**Volume per atom and density: calculated values for crystals of four elements**

The 8 crystals of four elements in this table are compared by volume per atom and density. The calculations used PBEsol and were run in Quantum ESPRESSO 7.5. Unlike the calculated properties, the mean atomic mass requires nothing beyond the formula. Calculations of this kind do not show whether all of these crystals can be made. Some of them exist only on paper.

| crystal | volume per atom (Å³) | mean atomic mass (u) | density (g/cm³) |
|---|---|---|---|
| Ti2AlTlS6 (Pmm2) | 24.069 | 52 | 3.58 |
| Al2In2As3P (Amm2) | 24.662 | 67 | 4.54 |
| Sr3ScNbO7 (I4mm) | 13.972 | 43 | 5.08 |
| Zr2HfTiO8 (Imm2) | 11.986 | 45 | 6.20 |
| TiCo6Si5Ge (P-6m2) | 11.568 | 47 | 6.79 |
| TiNi2MoSi2 (Pmc2_1) | 12.566 | 53 | 6.99 |
| La3Al2RuO9 (P4/mmm) | 11.227 | 48 | 7.06 |
| V4GeSn3H4 (P-6m2) | 11.817 | 53 | 7.45 |

Sorted by density, the crystals fall roughly into the reverse order by volume per atom. A higher density usually comes with a smaller volume per atom. Compare Al2In2As3P (density 4.54 g/cm³, volume per atom 24.662 Å³) with Ti2AlTlS6 (density 3.58 g/cm³, volume per atom 24.069 Å³). The density is higher for Al2In2As3P, but the volume per atom is larger, contrary to the tendency. The higher density of Al2In2As3P despite its larger volume per atom follows from its mean atomic mass of 67 u, against 52 u for Ti2AlTlS6. Density equals mean atomic mass divided by volume per atom, and here the mass ratio exceeds the volume ratio.